### Arsenic-doped crystals and their calculated distance to the site's neighbours, change in volume per atom and density of states near the Fermi level

Using the unnamed code at the HSE06 level, the distance to the site's neighbours, change in volume per atom and density of states near the Fermi level were computed for 10 arsenic-doped crystals, and the table below reports them.

| crystal | crystal structure | defect | mean distance to neighbours (Å) | change in volume (%) | DOS within 0.4 eV of the Fermi level (states/eV per atom) |
|---|---|---|---|---|---|
| Pd | fcc | As-doped, cell of 27 atoms | 2.74 | -0.1 | 1.2 |
| V3Ge | Pm-3n | As-doped, cell of 32 atoms | 2.62 | -0.4 | 0.8 |
| Ti | hcp | As-doped, cell of 36 atoms | 2.84 | -1.1 | 0.7 |
| Ti6SiGe2 | P-62m | As-doped, cell of 54 atoms | 2.58 | 0.1 | 0.4 |
| YSi2 | I4_1/amd | As-doped, cell of 30 atoms | 2.53 | 1.2 | 0.3 |
| MoN | P6_3mc | As-doped, cell of 48 atoms | 2.22 | 0.8 | 0.3 |
| AlCo2Si2 | P-3m1 | As-doped, cell of 45 atoms | 2.57 | 0.5 | 0.2 |
| IrGe4 | P3_121 | As-doped, cell of 30 atoms | 2.55 | -0.1 | 0.2 |
| FeSi | CsCl type | As-doped, cell of 32 atoms | 2.38 | 1.7 | 0.1 |
| NbN | WC type | As-doped, cell of 36 atoms | 2.36 | 0.3 | 0.1 |

Of the crystals in the table, As-doped FeSi has the largest change in volume per atom, at 1.7 %, and As-doped Ti the smallest change in volume per atom, at -1.1 %. Across the table, crystals with a larger distance to the site's neighbours mostly have a smaller change in volume per atom, although the link is not strict. Not every pair fits the tendency. The distance to the site's neighbours of As-doped YSi2 (2.53 Å) is larger than that of As-doped NbN (2.36 Å), but the change in volume per atom of As-doped YSi2, 1.2 %, is larger than the 0.3 % found for As-doped NbN.